### Computed change in volume per atom and substitution energy across point defects in crystals that contain magnesium

This brief covers 13 point defects in crystals that contain magnesium. Their change in volume per atom and substitution energy were calculated with PET-OMat-S, run in UPET.

```
crystal	crystal structure	defect	change in volume (%)	substitution energy (eV)
MgZn2O3	P3m1	Sb-doped, cell of 36 atoms	3.410	5.49
MgZnCd2S2O2	Amm2	N-doped, cell of 32 atoms	-2.913	3.21
MgSe	zinc blende	Sn-doped, cell of 54 atoms	1.392	2.49
Mg2TiSiO6	R3	Nb-doped, cell of 40 atoms	1.029	2.22
Mg2InSbN4	Pmn2_1	Bi-doped, cell of 32 atoms	1.339	1.85
BaMg2Bi2	P-3m1	Cs-doped, cell of 30 atoms	1.426	1.59
Mg2GeO4	spinel	Ga-doped, cell of 56 atoms	0.654	1.46
Mg2Zn3O5	R3m	Cd-doped, cell of 30 atoms	2.222	1.05
Mg3Pb3SeS5	P3m1	Ga-doped, cell of 48 atoms	-0.966	0.61
Li3MgAl4	P-4m2	Cd-doped, cell of 32 atoms	2.232	0.32
LaMgGa	P-62m	Li-doped, cell of 27 atoms	-0.447	0.18
MgCd2SeS2	Cm	Cl-doped, −2.4% biaxial strain in the (11-20) plane, cell of 24 atoms	1.526	0.11
MgHg4S5	R3m	In-doped, cell of 30 atoms	0.110	-1.02
```

Sb-doped MgZn2O3 has the highest substitution energy (5.49 eV), while In-doped MgHg4S5 has the lowest substitution energy (−1.02 eV). Sorting by substitution energy does not bring the change in volume per atom into any clear order. Averaged over the 3 crystals that contain zinc, the substitution energy is 3.25 eV. The remaining crystals average 0.98 eV. Defect energies are for neutral defects, with atoms exchanged with the pure elements.